Calculated mean nearest-neighbour distance, density and formation energy for crystals of space group Pmn2_1 that contain sulfur

This table contains 12 crystals of space group Pmn2_1 that contain sulfur with their mean nearest-neighbour distance, density and formation energy, calculated with PET-OMAD-S in UPET. Unlike the other columns, mean atomic mass does not come from the calculations but from the formula.

| crystal | mean nearest-neighbour distance (Å) | density (g/cm³) | mean atomic mass (u) | formation energy (eV/atom) |
|---|---|---|---|---|
| Cu3PS4 | 2.1513 | 4.34 | 44 | -0.33 |
| Li2CdSnS4 | 2.4130 | 3.47 | 47 | -0.87 |
| MgCd2S3 | 2.4817 | 3.99 | 58 | -0.89 |
| AgGaS2 | 2.2911 | 4.72 | 60 | -0.43 |
| GaInS2 | 2.4230 | 4.83 | 62 | -0.56 |
| CdAg2SnS4 | 2.4514 | 5.02 | 72 | -0.35 |
| GaInTeS | 2.5945 | 5.65 | 86 | -0.37 |
| MgHg2S3 | 2.4873 | 5.94 | 87 | -0.60 |
| GaAgHg2S4 | 2.3761 | 6.36 | 88 | -0.36 |
| MgPb2S3 | 2.6552 | 6.18 | 89 | -0.81 |
| Cd2TeS | 2.5931 | 5.49 | 96 | -0.48 |
| GePbSeS | 2.6928 | 6.74 | 98 | -0.38 |

A higher mean atomic mass mostly goes with a larger mean nearest-neighbour distance. The tendency does not hold for GaAgHg2S4 compared with MgCd2S3. Although GaAgHg2S4 has the higher mean atomic mass (88 u, against 58 u for MgCd2S3), its mean nearest-neighbour distance of 2.3761 Å is smaller than the 2.4817 Å of MgCd2S3.